Computed volume per atom and band gap of crystals of the CsCl type

This table holds 11 crystals of the CsCl type. Its columns give the volume per atom and band gap. All values came from r2SCAN calculations in the unnamed code.

| crystal | volume per atom (Å³) | band gap (eV) |
|---|---|---|
| CsCl | 35.48 | 5.91 |
| KCl | 26.80 | 5.81 |
| RbCl | 30.41 | 5.76 |
| LiCl | 17.51 | 5.25 |
| NaCl | 20.70 | 4.92 |
| AgCl | 19.56 | 1.23 |
| GdMn | 24.06 | 0.00 |
| AlNi | 11.74 | 0.00 |
| ZrB | 13.87 | 0.00 |
| YCu | 20.76 | 0.00 |
| InPd | 17.43 | 0.00 |

Down one group, the band gap showed no steady trend: LiCl 5.25 eV, NaCl 4.92 eV, KCl 5.81 eV, RbCl 5.76 eV, CsCl 5.91 eV. Volume per atom and band gap tended to rise together. A larger volume per atom usually came with a larger band gap.

Compare GdMn with LiCl. The volume per atom of GdMn was 24.06 Å³, that of LiCl was 17.51 Å³. The band gap came to 0.00 eV and 5.25 eV. So the band gap of GdMn was smaller, against the tendency. NaCl and YCu had nearly the same volume per atom, 20.70 Å³ and 20.76 Å³. Their band gap differed clearly: 4.92 eV against 0.00 eV. The mean band gap was 4.81 eV for the 6 crystals that contain chlorine. It was 0.00 eV for all other crystals.